Table of formation energy, density and mean nearest-neighbour distance for crystals of three elements

In VASP, we ran PBEsol calculations on 13 crystals of three elements. The table holds the resulting formation energy, density and mean nearest-neighbour distance. The column with the mean atomic mass was not calculated in the simulations but taken from the formula of each crystal.

```
crystal             formation energy (eV/atom)  mean atomic mass (u)  density (g/cm³)  mean nearest-neighbour distance (Å)
TaRuO4 (Pmmm)                            -1.96                  57.7            8.619                                1.980
TiHgN2 (P6_3/mmc)                        -0.45                  69.1            7.075                                2.079
InPd2Sb (P4/mmm)                         -0.37                 112.4           10.332                                2.863
TaAl2W (P4/mmm)                          -0.04                 104.7           11.043                                2.759
InPtSn (Pmmn)                            -0.50                 142.9           10.844                                2.754
AlCo6W (P-6m2)                           -0.13                  70.6           10.592                                2.463
TaWC2 (C2/m)                             -0.25                  97.2           15.158                                2.155
CsHfBr3 (P6_3/mmc)                       -1.45                 110.2            5.885                                2.913
Pb5SeS4 (C2/m)                           -0.55                 124.3            7.875                                2.953
Si2GeSn5 (I-42m)                          0.09                  90.3            5.143                                2.645
ZnCd3Se4 (Amm2)                          -0.57                  89.8            5.587                                2.541
GaAgTe2 (R-3m)                           -0.13                 108.2            7.543                                2.873
Pt2SiO4 (spinel)                         -0.66                  68.9           10.129                                1.835
```

On the whole, the mean atomic mass rises with the mean nearest-neighbour distance: where the mean nearest-neighbour distance is larger, the mean atomic mass is mostly higher too. One exception is CsHfBr3, whose mean nearest-neighbour distance of 2.913 Å is larger than the 2.754 Å of InPtSn, whilst its mean atomic mass, 110.2 u, is lower than 142.9 u.